Below are 7 crystals of space group P4/nmm that contain bismuth. For each, the table gives lattice parameter a and shear modulus, calculated with PBEsol in VASP.

```
crystal   a (Å)  shear modulus (GPa)
CsMgBi   4.9948                11.06
RbMgBi   4.9368                12.66
KMgBi    4.8701                13.52
RbZnBi   4.7911                10.20
NaMgBi   4.6853                14.09
KMnBi    4.6115                14.25
LiMgBi   4.3173                20.34
```

LiMgBi has the highest shear modulus in the table, at 20.34 GPa. RbZnBi has the lowest shear modulus, at 10.20 GPa. Crystals with a higher shear modulus mostly have a smaller lattice parameter a. The trend is not strict. One exception is RbMgBi compared with RbZnBi. The shear modulus of RbMgBi is higher (12.66 GPa against 10.20 GPa). Its lattice parameter a, 4.9368 Å, is still larger than the 4.7911 Å of RbZnBi. Replace one element by the next one down its group: LiMgBi 20.34 GPa, NaMgBi 14.09 GPa, KMgBi 13.52 GPa, RbMgBi 12.66 GPa, CsMgBi 11.06 GPa. Each step lowers the shear modulus.